Computed formation energy and band gap for crystals of space group R3m that contain oxygen

For 8 crystals of space group R3m that contain oxygen, the formation energy and band gap given below were obtained from HSE06 calculations carried out in the unnamed plane-wave code. No calculation is needed for the mean atomic mass, which follows from the composition given by the formula.

```
crystal   formation energy (eV/atom)  band gap (eV)  mean atomic mass (u)
MgO                          -2.6958            5.2                    20
KNbO3                        -2.5952            3.9                    36
MgGaInO4                     -2.0825            3.8                    39
ZnO                          -1.5396            2.5                    41
ScSbO3                       -2.4523            4.7                    43
LaSbO3                       -2.4122            4.8                    62
CdO                          -1.0233            1.1                    64
HgO                          -0.1173            0.0                   108
```

Formation energy and band gap are negatively correlated in this set: crystals whose formation energy is higher mostly have a smaller band gap. LaSbO3 and KNbO3 run counter to this tendency. With -2.4122 eV/atom, LaSbO3 has a higher formation energy than KNbO3 with -2.5952 eV/atom, but a larger band gap: 4.8 eV compared with 3.9 eV.